Calculations with PBE in the unnamed plane-wave code give the density and volume per atom shown here. The set holds 8 crystals of space group P6_3/mmc. The formula fixes the mean atomic mass. It is not an output of the calculations.

| crystal | density (g/cm³) | mean atomic mass (u) | volume per atom (Å³) |
|---|---|---|---|
| MgAu3 | 14.355 | 153.8 | 17.79 |
| MoP | 7.247 | 63.5 | 14.54 |
| MgZn3 | 5.617 | 55.1 | 16.29 |
| CaGa2 | 4.604 | 59.8 | 21.58 |
| Al3Ir | 7.768 | 68.3 | 14.60 |
| Ru3Mo | 11.645 | 99.8 | 14.23 |
| Hf6In5 | 10.908 | 149.5 | 22.77 |
| HfTiSi | 8.391 | 84.8 | 16.78 |

Volume per atom spans from 14.23 Å³ for Ru3Mo to 22.77 Å³ for Hf6In5. So Hf6In5 has the largest volume per atom and Ru3Mo the smallest volume per atom. Mean atomic mass and volume per atom do not follow each other in any clear way in this set.